The table lists the calculated volume per atom, band gap and density of 7 crystals of space group Cmmm, obtained with RPBE in GPAW.

| crystal | volume per atom (Å³) | band gap (eV) | density (g/cm³) |
|---|---|---|---|
| SiGeO4 | 9.123 | 2.41 | 4.997 |
| Ta2O5 | 14.408 | 2.16 | 7.275 |
| SiGe3O8 | 9.547 | 1.63 | 5.420 |
| TiGeO4 | 10.503 | 1.21 | 4.861 |
| TiSiO4 | 9.633 | 1.15 | 4.021 |
| GeSnO4 | 11.355 | 0.56 | 6.223 |
| WMo | 16.148 | 0.00 | 14.386 |

Among these crystals, WMo has the largest volume per atom, at 16.148 Å³, and SiGeO4 the smallest volume per atom, at 9.123 Å³. As a tendency, a higher density is found together with a larger volume per atom. Compared with SiGe3O8, TiGeO4 has the larger volume per atom (10.503 Å³ against 9.547 Å³), yet its density is lower, at 4.861 g/cm³ against 5.420 g/cm³. The relation used is density = mean atomic mass / volume per atom, with mass in u, volume in Å³, and a factor of 1.6605 to obtain g/cm³. RPBE usually gives band gaps smaller than those measured.